Listed below are 8 crystals with the antifluorite structure together with their elastic constant C12 and density of states near the Fermi level. These values were obtained from WC calculations in SIESTA.

```
crystal  C12 (GPa)  DOS within 0.2 eV of the Fermi level (states/eV per atom)
Cu2Pt        148.9                                                      0.386
Ti2Pt        127.8                                                      1.022
Ga2Pt        107.8                                                      0.401
Al2Au         89.7                                                      0.301
Ga2Au         75.4                                                      0.313
Zn2Ge         66.2                                                      0.186
Zn2Sn         56.7                                                      0.245
Zn2Pb         54.3                                                      0.266
```

A tendency is apparent: where the density of states near the Fermi level is higher, the elastic constant C12 is usually higher as well. One exception is Zn2Pb, compared with Zn2Ge. Although the density of states near the Fermi level of Zn2Pb is higher (0.266 states/eV per atom against 0.186 states/eV per atom), its elastic constant C12 (54.3 GPa) is lower than that of Zn2Ge (66.2 GPa). At 1.022 states/eV per atom, the density of states near the Fermi level of Ti2Pt is the highest in this set. That of Zn2Ge, at 0.186 states/eV per atom, is the lowest.